## Densities of states near the Fermi level in a set of crystals that contain molybdenum

The table below lists the densities of states near the Fermi level of 7 crystals that contain molybdenum, calculated with WC in GPAW 26.7.0. The geometries were not optimized with the present method. They had been relaxed with r2SCAN in advance. The column for mean atomic mass requires no calculation, since it is determined by the chemical formula.

```
crystal,mean atomic mass (u),DOS within 0.2 eV of the Fermi level (states/eV per atom)
WMoAsP3 (Cm),74.6,0.18
WMoSbP3 (Cm),82.4,0.18
WMoBiP3 (Cm),96.9,0.20
HfMoN2 (C2/m),75.6,0.25
Ta2WMoN4 (Pmm2),87.2,0.39
W4MoN5 (P-6m2),90.1,0.54
WMo5 (C2/m),110.6,0.59
```

In general, the mean atomic mass is higher where the density of states near the Fermi level is higher. A counterexample is provided by Ta2WMoN4 and WMoBiP3. The former has the higher density of states near the Fermi level, 0.39 states/eV per atom as opposed to 0.20 states/eV per atom, but the lower mean atomic mass, 87.2 u as opposed to 96.9 u. A comparison of group means shows that the 3 crystals that contain phosphorus average 0.19 states/eV per atom in density of states near the Fermi level, and the others 0.44 states/eV per atom.